**Films that contain titanium: surface energy and mean nearest-neighbour distance**

This table summarizes surface energy and mean nearest-neighbour distance of 15 films that contain titanium, as computed at the PET-OMAD-S level with UPET.

```
crystal        crystal structure    film  surface energy (J/m²)  mean nearest-neighbour distance (Å)
Ti3In(0001)             P6_3/mmc   7.1 Å                   1.75                               2.8352
TiAl(11-20)              WC type   4.3 Å                   1.67                               2.6819
TiSi(100)                   Cmmm   7.3 Å                   1.65                               2.6269
TiW2(100)                   Fmmm   7.8 Å                   3.32                               2.6071
Ti2SiGe(100)                C2/m   8.7 Å                   1.14                               2.6047
Ti2AlSi3(010)               Amm2   7.2 Å                   2.17                               2.5225
ZrTiSi4(110)                F222   6.4 Å                   2.13                               2.5136
TiWSi2(010)                P-6m2   5.9 Å                   2.23                               2.4771
TiSe(001)                   Pnma   9.4 Å                   1.03                               2.4770
TiAlCoRh(110)               P4mm   4.2 Å                   1.82                               2.4104
Zr2TiN3(001)              I4/mmm  13.5 Å                   1.17                               2.1587
TiNbC2(110)               P4/mmm   6.6 Å                   1.77                               2.1364
ZrTiN2(010)                 C2/m   4.7 Å                   2.93                               2.0826
TiN(001)               rock salt   4.2 Å                   1.42                               2.0347
HfTiO4(100)                 Pmma   5.9 Å                   0.93                               1.9017
```

We see no systematic dependence of surface energy on mean nearest-neighbour distance here. The largest mean nearest-neighbour distance in the table belongs to Ti3In(0001) (2.8352 Å), the smallest to HfTiO4(100) (1.9017 Å).